This section reports the distance to the site's neighbours, change in volume per atom and substitution energy of 10 point defects in crystals that contain sulfur. The values were computed at the PBEsol level using the unnamed code.

| crystal | crystal structure | defect | mean distance to neighbours (Å) | change in volume (%) | substitution energy (eV) |
|---|---|---|---|---|---|
| KCu4S3 | P4/mmm | Y-doped, cell of 32 atoms | 3.4997 | −3.03 | −1.1 |
| BaSn3S4 | Pm | In-doped, cell of 32 atoms | 2.6150 | −0.21 | 0.5 |
| V5S4 | I4/m | P-doped, cell of 27 atoms | 2.3927 | 0.20 | 0.4 |
| KInP2S7 | C2 | Si-doped, cell of 33 atoms | 2.1356 | 0.31 | −0.2 |
| Cu2ZnSnS4 | I-4 | Lu-doped, cell of 32 atoms | 2.5217 | 0.44 | −2.7 |
| Bi4SeS | P-3m1 | Te-doped, cell of 36 atoms | 3.0944 | 1.02 | 0.3 |
| Cu3AsS4 | I-42m | Sn-doped, cell of 32 atoms | 2.4206 | 1.39 | −1.0 |
| InAgS2 | I-42d | Pb-doped, cell of 32 atoms | 2.6742 | 1.40 | 1.3 |
| CdS | rock salt | Sr-doped, cell of 32 atoms | 2.8501 | 2.08 | −3.1 |
| AlCuS2 | I-42d | Pb-doped, cell of 32 atoms | 2.6399 | 3.24 | 2.9 |

The substitution energy ranges from −3.1 eV for Sr-doped CdS to 2.9 eV for Pb-doped AlCuS2. In this table, the substitution energy and the change in volume per atom show no clear relation. The defects are neutral. Their energies refer to atoms exchanged with the pure elements.